### Calculated change in volume per atom and distance to the site's neighbours of point defects in crystals that contain silver

In the table that follows, 6 point defects in crystals that contain silver are listed together with their change in volume per atom and distance to the site's neighbours. These values were not measured but calculated, with PBE in the unnamed plane-wave code.

| crystal | crystal structure | defect | change in volume (%) | mean distance to neighbours (Å) |
|---|---|---|---|---|
| GaAgSe2 | I-42d | S-doped, cell of 40 atoms | -0.8 | 2.45 |
| ScAgO2 | P6_3/mmc | 12.5% Mg | -0.2 | 1.99 |
| Al2CuAg | P2/m | 25% Ge, +2.4% biaxial strain in the (001) plane | 1.4 | 2.83 |
| Al4CoAg | R-3m | Pd-doped, cell of 24 atoms | 1.8 | 2.57 |
| LiTi2Ag | P4mm | 25% Hf | 4.1 | 3.01 |
| LiAgCl2 | C2/m | Cd-doped, cell of 32 atoms | 4.5 | 2.92 |

- The values of the distance to the site's neighbours spanned the range between ScAgO2 with 12.5% Mg, with 1.99 Å, and LiTi2Ag with 25% Hf, with 3.01 Å.
- In most cases, a crystal with a larger distance to the site's neighbours than another also had a larger change in volume per atom.
- One exception was S-doped GaAgSe2: its distance to the site's neighbours was larger than that of ScAgO2 with 12.5% Mg (2.45 Å against 1.99 Å), yet its change in volume per atom, -0.8 %, was smaller than the -0.2 % of ScAgO2 with 12.5% Mg.